### Crystals that contain oxygen: maximum zone-centre phonon frequency without LO shift, mean nearest-neighbour distance, minimum optical phonon frequency and formation energy

Listed: 10 crystals that contain oxygen, with their maximum zone-centre phonon frequency without LO shift, mean nearest-neighbour distance, minimum optical phonon frequency and formation energy from SevenNet-l3i5 calculations in SevenNet.

```
crystal            max. phonon at Γ, no LO shift (cm⁻¹)  mean nearest-neighbour distance (Å)  min. optical phonon at Γ (cm⁻¹)  formation energy (eV/atom)
Ag2SiO3 (Cmcm)                                  1052.43                                1.825                               19                      −1.384
KLiTa2O6 (R32)                                   899.70                                2.100                             −152                      −2.622
Zr2SiGeO8 (Cmm2)                                 805.66                                1.895                              101                      −2.577
Sr2ZrRuO6 (I4/m)                                 770.39                                2.145                              −51                      −2.509
AlInO3 (Cm)                                      755.06                                1.906                               51                      −2.134
Sr3NbInO7 (I4mm)                                 738.47                                2.154                             −142                      −2.531
Cu2SiSnO4 (P-3m1)                                644.11                                1.969                               51                      −0.965
TiIrO4 (I-4m2)                                   617.67                                1.975                               62                      −1.721
SrCaRu2O6 (Imm2)                                 560.00                                2.084                               31                      −1.766
Ca2Au3Sb3O8 (R32)                                380.06                                2.215                             −224                      −1.002
```

In most cases, the crystal with the higher minimum optical phonon frequency has the smaller mean nearest-neighbour distance. TiIrO4 and Ag2SiO3 go against this. TiIrO4 has the higher minimum optical phonon frequency (62 cm⁻¹ against 19 cm⁻¹), yet its mean nearest-neighbour distance is larger: 1.975 Å against 1.825 Å.

The phonon table uses negative numbers to denote imaginary frequencies. An imaginary frequency means the structure is unstable in the form considered.